### A table of effective hole mass and minimum direct gap for crystals of four elements

This table gathers calculated values of effective hole mass and minimum direct gap for 9 crystals of four elements. The calculations used PBEsol and were run in GPAW 26.7.0. We used structures previously relaxed at the PBE level. The mean atomic mass comes from the formula alone and needs no calculation.

| crystal | hole mass (mₑ) | mean atomic mass (u) | minimum direct gap (eV) |
|---|---|---|---|
| ZnCd5SeS5 (P3m1) | 0.4 | 72 | 0.6 |
| YScAl2N4 (Pmm2) | 0.4 | 30 | 0.9 |
| BaTiSO2 (Pm) | 0.7 | 50 | 1.7 |
| TiSnPb2O6 (I4mm) | 0.7 | 68 | 2.1 |
| Ca2TiSnO6 (P4/mmm) | 1.2 | 34 | 2.4 |
| ZrHfSnO6 (P3m1) | 1.0 | 54 | 2.9 |
| La2ScAlO6 (P-6m2) | 2.3 | 45 | 3.3 |
| MgSc4ZnO8 (F-43m) | 1.1 | 28 | 3.5 |
| Sr2ZrHfO6 (I4/m) | 2.3 | 54 | 3.8 |

As a general tendency, the effective hole mass is larger in crystals whose minimum direct gap is larger. For ZrHfSnO6 and Ca2TiSnO6 the pattern is reversed: ZrHfSnO6 leads in minimum direct gap (2.9 eV against 2.4 eV), yet its effective hole mass is smaller (1.0 mₑ against 1.2 mₑ).